The 10 crystals of the NiAs type in the following table were each treated with PBEsol in the unnamed code, and the table shows the calculated basal-plane phonon-limited resistivity at 300 K and lattice parameter c.

<table>
<tr><th>crystal</th><th>basal-plane phonon-limited resistivity at 300 K (μΩ cm)</th><th>c (Å)</th></tr>
<tr><td>AlRu</td><td>26.55</td><td>7.7771</td></tr>
<tr><td>PtSn</td><td>6.14</td><td>5.4345</td></tr>
<tr><td>TaP</td><td>29.25</td><td>6.6958</td></tr>
<tr><td>PdSe</td><td>46.38</td><td>5.6420</td></tr>
<tr><td>TiP</td><td>36.45</td><td>5.9680</td></tr>
<tr><td>PdSn</td><td>8.86</td><td>5.4925</td></tr>
<tr><td>HfN</td><td>25.15</td><td>5.3910</td></tr>
<tr><td>PdTe</td><td>25.45</td><td>5.6211</td></tr>
<tr><td>PdSb</td><td>13.83</td><td>5.5702</td></tr>
<tr><td>NbS</td><td>34.74</td><td>6.5957</td></tr>
</table>

The basal-plane phonon-limited resistivity at 300 K ranges from 6.14 μΩ cm for PtSn to 46.38 μΩ cm for PdSe. As the lattice parameter c becomes larger, the basal-plane phonon-limited resistivity at 300 K mostly becomes higher too, with some exceptions. Compare AlRu with PdSe: AlRu has the larger lattice parameter c (7.7771 Å against 5.6420 Å) but the lower basal-plane phonon-limited resistivity at 300 K (26.55 μΩ cm against 46.38 μΩ cm). Although the lattice parameter c of PdSe (5.6420 Å) is almost equal to that of PdTe (5.6211 Å), their basal-plane phonon-limited resistivities at 300 K differ clearly, at 46.38 μΩ cm and 25.45 μΩ cm.